# Computed defect formation energy and outward shift of the neighbours for germanium vacancies

Below are defect formation energy and outward shift of the neighbours of 10 germanium vacancies, calculated with PBE using GPAW.

```
crystal,crystal structure,defect,defect formation energy (eV),mean outward shift of neighbours (Å)
SiGe3O8,P2/m,"Ge vacancy (site 2 of 2), cell of 47 atoms",11.05,0.060
Si3Ge3N8,R-3m,"Ge vacancy (6-fold site), cell of 27 atoms",6.95,0.071
SiGe,Imm2,"Ge vacancy, −1.2% biaxial strain in the (110) plane, cell of 31 atoms",3.54,-0.285
SiGe2,I-4m2,"Ge vacancy (next to 4 Si), cell of 29 atoms",3.49,-0.333
Si3Ge4Sn,Amm2,"Ge vacancy (next to 4 Si), −2% biaxial strain in the (001) plane, cell of 31 atoms",3.16,-0.333
SiGe15,P3m1,"Ge vacancy (site 3 of 15), cell of 47 atoms",2.30,-0.316
Si10Ge12SnPb,P1,"Ge vacancy (site 6 of 12), cell of 23 atoms",2.27,-0.492
Si3Ge5,P3m1,"Ge vacancy (site 3 of 5), cell of 31 atoms",2.25,-0.170
GeP,–,"Ge vacancy (site 3 of 3), sheet, cell of 35 atoms",1.64,-0.673
Ge,Pm-3m,"Ge vacancy, cell of 31 atoms",0.57,0.084
```

There is no clear relation between the outward shift of the neighbours and the defect formation energy in this table.